Calculations with PBEsol in GPAW gave maximum gap near the Fermi level and maximum shift of a host atom for 9 cadmium vacancies in crystals that contain sulfur. The table collects the results.

| crystal | crystal structure | defect | max. gap near the Fermi level (eV) | max. shift of a host atom (Å) |
|---|---|---|---|---|
| Cd2SeS | P3m1 | Cd vacancy (next to 3 S and 1 Se), cell of 31 atoms | 0.90 | 0.322 |
| Cd5HgS6 | Cm | Cd vacancy (site 1 of 5), cell of 23 atoms | 0.88 | 0.130 |
| MnCd4S5 | R3m | Cd vacancy (site 1 of 4), cell of 29 atoms | 0.25 | 0.228 |
| Cd4TeSeS2 | R3m | Cd vacancy (next to 1 S and 3 Se), cell of 31 atoms | 0.49 | 0.213 |
| CdZnS2 | P3m1 | Cd vacancy (site 2 of 3), cell of 35 atoms | 1.25 | 0.244 |
| Cd6SeS5 | P3m1 | Cd vacancy (site 6 of 6), cell of 35 atoms | 0.85 | 0.292 |
| Zn2BeCdS4 | P3m1 | Cd vacancy, cell of 31 atoms | 1.98 | 0.292 |
| Cd4Hg2SeS5 | P3m1 | Cd vacancy (site 4 of 4), cell of 35 atoms | 0.38 | 0.255 |
| CdS | wurtzite | Cd vacancy, cell of 35 atoms | 1.17 | 0.126 |

At 0.322 Å, the Cd vacancy in Cd2SeS has the largest maximum shift of a host atom in the table. At the other end stands the Cd vacancy in CdS, with 0.126 Å. Across this table, knowing the maximum shift of a host atom of a crystal says little about its maximum gap near the Fermi level.